This table gives calculated values of the formation energy, density and volume per atom for 8 crystals of space group Cm. All values come from PBE calculations run in ABINIT 10.8.3.

| crystal | formation energy (eV/atom) | density (g/cm³) | volume per atom (Å³) |
|---|---|---|---|
| TiSiN2O | -1.7004 | 2.990 | 13.325 |
| CsGeBr2Cl | -1.2883 | 3.639 | 36.572 |
| ScAl2GaN4 | -1.1624 | 3.920 | 11.896 |
| Al4AsP3 | -0.5939 | 2.663 | 21.497 |
| InB2N3 | -0.5907 | 4.468 | 11.054 |
| InAlN2 | -0.5829 | 5.351 | 13.175 |
| In2Te2S | -0.3581 | 4.954 | 34.653 |
| Ga4SbAsP2 | -0.3034 | 4.701 | 23.734 |

If you compare the density and the formation energy column, you will see that a higher density mostly goes with a higher formation energy. CsGeBr2Cl and Al4AsP3 go against this tendency. The density is 3.639 g/cm³ for CsGeBr2Cl and 2.663 g/cm³ for Al4AsP3, so it is higher for CsGeBr2Cl, but the formation energy of CsGeBr2Cl is lower: -1.2883 eV/atom compared with -0.5939 eV/atom. With 5.351 g/cm³, the density of InAlN2 is the highest in this table. The density of Al4AsP3, 2.663 g/cm³, is the lowest. Averaged over the 3 crystals that contain indium, the density comes to 4.924 g/cm³. The other crystals average 3.583 g/cm³.